# Sheets that contain selenium: electron affinity and band gap

Below are electron affinity and band gap for 15 sheets that contain selenium. These are calculated values, obtained with r2SCAN in VASP 6.6.1. Before these calculations, all structures had been relaxed with PBE.

| crystal | electron affinity (eV) | band gap (eV) |
|---|---|---|
| PbSe | 3.057 | 1.62 |
| Al2GaSe2S | 3.752 | 2.44 |
| AlGa5Te5Se | 3.764 | 1.67 |
| Ga3Se2S | 3.810 | 2.41 |
| Al2SeS | 3.902 | 2.35 |
| MoSeS | 4.172 | 1.64 |
| Sc2Te2Se | 4.652 | 1.04 |
| BiSb3Te2Se4 | 4.723 | 1.08 |
| Bi2Sb4Te3Se6 | 4.771 | 0.95 |
| BiSb3Te2Se2S2 | 4.813 | 1.15 |
| Hf3TeSe4S | 4.884 | 0.79 |
| Hf3Se5S | 4.971 | 1.04 |
| ZrHfTeSeS2 | 5.223 | 0.32 |
| VSeS | 5.437 | 0.63 |
| TiSe2 | 5.600 | 0.91 |

Where the electron affinity is larger, the band gap is mostly smaller. An exception: Ga3Se2S has a larger electron affinity than PbSe (3.810 eV against 3.057 eV), yet its band gap of 2.41 eV is larger than the 1.62 eV of PbSe.

Another case is BiSb3Te2Se2S2 compared with Sc2Te2Se. BiSb3Te2Se2S2 has the larger electron affinity of the two, 4.813 eV, while Sc2Te2Se has 4.652 eV. However, the band gap of BiSb3Te2Se2S2 is 1.15 eV, which is larger than the value for Sc2Te2Se, 1.04 eV. For Al2GaSe2S the band gap is 2.44 eV, the largest value here. For ZrHfTeSeS2 it is 0.32 eV, the smallest value.